**Single layers: effective electron mass and band gap**

Listed here are effective electron mass and band gap for 8 single layers. They were obtained from calculations with CP2K at the PBE level. The input structures were relaxed with PBEsol prior to this work.

| crystal | electron mass (mₑ) | band gap (eV) |
|---|---|---|
| InCl3 | 0.77 | 3.98 |
| BiCl3 | 0.74 | 3.39 |
| AsCl3 | 0.68 | 3.00 |
| GaSbSe2S | 0.35 | 0.64 |
| Ga3Sb3TeSe6S2 | 0.33 | 0.42 |
| Sb4Se5S | 0.12 | 0.51 |
| Bi4Se5S | 0.12 | 0.88 |
| As4Se5S | 0.11 | 0.73 |

The effective electron mass ranges from 0.11 mₑ for As4Se5S to 0.77 mₑ for InCl3. Crystals with a larger band gap tend to have a larger effective electron mass as well, though not in every case. As4Se5S and Ga3Sb3TeSe6S2 do not follow this tendency. As4Se5S has the larger band gap (0.73 eV against 0.42 eV), but its effective electron mass (0.11 mₑ) is smaller than that of Ga3Sb3TeSe6S2 (0.33 mₑ).